The table that follows reports the minimum optical phonon frequency, mean nearest-neighbour distance, maximum zone-centre phonon frequency without LO shift and formation energy of 9 crystals that contain zinc, each calculated with PET-MAD-S 1.6 in UPET 0.3.1.

```
crystal,min. optical phonon at Γ (cm⁻¹),mean nearest-neighbour distance (Å),"max. phonon at Γ, no LO shift (cm⁻¹)",formation energy (eV/atom)
Mg2ZnTl (F-43m),70.8,3.03,212.45,0.111
Zn2Ag3 (R-3m),40.7,2.75,188.39,0.004
ZnAl4Cu (I422),138.6,2.54,330.41,-0.052
CaZn2Si2 (Imm2),24.7,2.58,355.60,-0.241
Zn3Sn2Te5 (C2/m),-86.7,2.87,150.92,-0.245
ZnCu2SiSe3S (P1),56.7,2.27,431.71,-0.546
ZnCdSe2 (R-3m),-25.6,2.72,178.19,-0.594
ZnPbS2 (P3m1),29.6,2.47,298.71,-0.687
ZnCdTeSe (R3m),40.6,2.56,202.61,-0.694
```

Among these crystals, Mg2ZnTl has the largest mean nearest-neighbour distance at 3.03 Å, while ZnCu2SiSe3S has the smallest at 2.27 Å. In general, the mean nearest-neighbour distance is smaller where the maximum zone-centre phonon frequency without LO shift is higher, although the trend is not strict. Compare Mg2ZnTl with ZnCdSe2. The maximum zone-centre phonon frequency without LO shift is higher for Mg2ZnTl (212.45 cm⁻¹ against 178.19 cm⁻¹), but the mean nearest-neighbour distance of Mg2ZnTl is larger (3.03 Å against 2.72 Å). As is customary, imaginary phonon frequencies are reported here as negative values, and a structure that shows one is not stable in the form considered.